For 10 crystals of space group P-3m1, maximum zone-centre phonon frequency without LO shift, effective electron mass and minimum optical phonon frequency were calculated with GPAW at the PBE level, and the results are collected below.

```
crystal     max. phonon at Γ, no LO shift (cm⁻¹)  electron mass (mₑ)  min. optical phonon at Γ (cm⁻¹)
Ca2PbF6                                      374                0.75                             66.6
Si2Ge                                        481                0.29                             72.8
KLiCu2Te2                                    270                0.16                             27.6
Ge2PbTe3                                     150                0.10                            -62.1
Sr2CaO3                                      454                0.55                             94.0
RbLiCu2Te2                                   264                0.13                             25.9
SrMg2N2                                      476                0.19                            133.0
Ag3I2Br                                      107                0.17                             12.1
Rb2PtC2                                     1784                0.31                             34.3
K3BrCl2                                      123                0.38                             79.2
```

As a rule, a larger effective electron mass goes along with a higher minimum optical phonon frequency in this table. The trend does not hold for Ca2PbF6 and SrMg2N2. Although Ca2PbF6 has the larger effective electron mass (0.75 mₑ against 0.19 mₑ), its minimum optical phonon frequency is lower: 66.6 cm⁻¹ against 133.0 cm⁻¹. Among these crystals, Ca2PbF6 has the largest effective electron mass (0.75 mₑ) and Ge2PbTe3 the smallest (0.10 mₑ).

Negative values in the phonon frequency table are imaginary frequencies written with a minus sign. A structure with such a frequency is not stable in this form.